## Computed density, lattice parameter a and formation energy for a set of crystals with the rock-salt structure

The following table lists 15 crystals with the rock-salt structure together with their density, lattice parameter a and formation energy, values that were obtained from MACE-MPA-0 calculations carried out in MACE. The column of mean atomic masses stands apart from the rest, as these values follow from the formula rather than from the calculations.

| crystal | density (g/cm³) | a (Å) | formation energy (eV/atom) | mean atomic mass (u) |
|---|---|---|---|---|
| AgI | 6.658 | 6.164 | −0.313 | 117 |
| AlAs | 4.610 | 5.276 | −0.216 | 51 |
| BaO | 5.828 | 5.591 | −2.594 | 77 |
| ZrS | 5.703 | 5.236 | −1.350 | 62 |
| NbP | 6.770 | 4.954 | −0.594 | 62 |
| AlP | 2.962 | 5.065 | −0.339 | 29 |
| LuS | 8.716 | 5.403 | −1.882 | 104 |
| PdS | 7.082 | 5.064 | −0.154 | 69 |
| LiCl | 2.022 | 5.183 | −1.909 | 21 |
| CaO | 3.301 | 4.832 | −3.096 | 28 |
| KI | 2.993 | 7.169 | −1.624 | 83 |
| TiAs | 6.021 | 5.136 | −0.856 | 61 |
| AgBr | 6.224 | 5.852 | −0.453 | 94 |
| AlN | 4.109 | 4.046 | −1.290 | 20 |
| GdAs | 7.502 | 5.902 | −1.537 | 116 |

Within this set, KI has the largest lattice parameter a, at 7.169 Å, whereas AlN has the smallest lattice parameter a, at 4.046 Å. In most cases, a crystal whose lattice parameter a is larger than that of another also has the higher mean atomic mass of the two, though some pairs depart from this pattern.

The comparison between AlAs and PdS does not fit this picture. The lattice parameter a of AlAs is 5.276 Å, larger than the 5.064 Å of PdS, but the mean atomic mass of AlAs is lower, at 51 u compared with 69 u. The comparison of LiCl with NbP gives a further exception. Here the larger lattice parameter a belongs to LiCl (5.183 Å, against 4.954 Å for NbP), while the mean atomic mass of LiCl, at 21 u, is lower than the 62 u found for NbP.